Volumes per atom of crystals of space group Pm

The table below holds 8 crystals of space group Pm. Its columns give the volumes per atom. The values come from calculations with MACE-MPA-0+D3(BJ) in MACE. Unlike the other columns, the mean atomic mass is not computed. It is taken from the formula.

```
crystal,volume per atom (Å³),mean atomic mass (u)
SiGeSnN4,12.524,39.4
Nb2SbAsO8,15.528,42.5
Ta3NbO10,14.157,56.8
Li2GaInSe4,24.217,64.3
WMoS4,17.661,68.0
PtSn3Se3S5,22.489,79.0
BiSb3Te2Se4,28.513,114.5
Hf2TeSe3,25.663,120.2
```

The mean atomic mass and the volume per atom tend to go together. A higher mean atomic mass mostly comes with a larger volume per atom. One exception is Ta3NbO10 against Nb2SbAsO8. Ta3NbO10 has the higher mean atomic mass (56.8 u against 42.5 u). Yet its volume per atom is smaller: 14.157 Å³ against 15.528 Å³. Among the crystals that contain selenium, 4 in all, the mean volume per atom is 25.221 Å³. Among the remaining ones it is 14.968 Å³.